# Calculated Young's modulus, product of resistivity and mean free path and Debye temperature for crystals of three elements

Calculations with PBEsol in VASP were carried out for 13 crystals of three elements, and the resulting Young's modulus, product of resistivity and mean free path and Debye temperature are collected in the table.

```
crystal                Young's modulus (GPa)  resistivity × mean free path (×10⁻¹⁶ Ω m²)  elastic Debye temperature (K)
AlRh2Mo (P4/mmm)                      360.79                                      13.280                            524
InAg2Au (P3m1)                         70.87                                      12.737                            186
SrGa3Pt (I4mm)                         84.63                                      12.277                            244
MnCoSb (half-Heusler)                 159.74                                      14.823                            360
NbAl2Ir (P4/mmm)                      200.75                                      11.136                            384
BaPd2Bi2 (P4/mmm)                      62.85                                      19.157                            176
Al3RhIr2 (P4/mmm)                     304.85                                      21.747                            444
Ta3MoN2 (P3m1)                        305.81                                       9.573                            405
AuRhSn2 (P-3m1)                       103.72                                      10.147                            229
InCuAu2 (P4/mmm)                       74.14                                       8.705                            179
TiWN (I4_1md)                         338.25                                      12.990                            491
Lu3MgO (Pm-3m)                        137.95                                      19.230                            298
AlCuIr2 (P3m1)                        307.85                                       9.833                            399
```

No clear relation between product of resistivity and mean free path and Debye temperature is seen in this table. Although the product of resistivity and mean free path is nearly equal for InAg2Au (12.737 ×10⁻¹⁶ Ω m²) and TiWN (12.990 ×10⁻¹⁶ Ω m²), their Debye temperature differs clearly: 186 K against 491 K.